**Crystals that contain nitrogen: bulk modulus and elastic constant C44**

The bulk modulus and elastic constant C44 given here for 7 crystals that contain nitrogen are computed values. They come from PET-OMAD-S calculations carried out with UPET.

| crystal | bulk modulus (GPa) | C44 (GPa) |
|---|---|---|
| Zr2MoN3 (P-3m1) | 265.67 | 175.8 |
| Ga4In3N7 (R3m) | 152.23 | 57.5 |
| HfNb3N4 (P-6m2) | 277.95 | 153.4 |
| Nb6C5N (P-31m) | 286.92 | 115.4 |
| Al4Ga2As3N3 (P3m1) | 97.25 | 26.6 |
| Si3N4 (P31c) | 218.36 | 113.5 |
| CaMg2PN (P4/mmm) | 81.85 | 55.9 |

Sorting by elastic constant C44 roughly sorts the crystals by bulk modulus as well. Where the elastic constant C44 is higher, the bulk modulus is usually higher. The trend does not hold for Zr2MoN3 and Nb6C5N. Zr2MoN3 has a higher elastic constant C44 than Nb6C5N (175.8 GPa and 115.4 GPa). Its bulk modulus of 265.67 GPa is still lower than the 286.92 GPa of Nb6C5N. Of all crystals listed, Zr2MoN3 has the highest elastic constant C44 (175.8 GPa). Al4Ga2As3N3 has the lowest elastic constant C44 (26.6 GPa).